# Density of states near the Fermi level and volume per atom of crystals of space group R3m

Let us work through a set of 9 crystals of space group R3m. Their density of states near the Fermi level and volume per atom were calculated with VASP at the PBEsol level and are listed below.

```
crystal	DOS within 0.2 eV of the Fermi level (states/eV per atom)	volume per atom (Å³)
GeSnPCl	0.09	22.64
Be2SeSO2	0.16	11.81
Si3Ge4Pb2C	0.23	22.36
ZnAlAuO4	0.31	11.34
Sc2Hf3BC4	0.43	12.67
Ta2NbVC3	0.44	11.58
NiCu2Ag	0.54	12.53
CoPdSeO	0.72	13.73
Co2NiPd2	1.18	12.26
```

Comparing volume per atom with density of states near the Fermi level, we find no clear relation between the two in this table. Reading down the volume per atom column, GeSnPCl has the largest value at 22.64 Å³, and ZnAlAuO4 has the smallest at 11.34 Å³.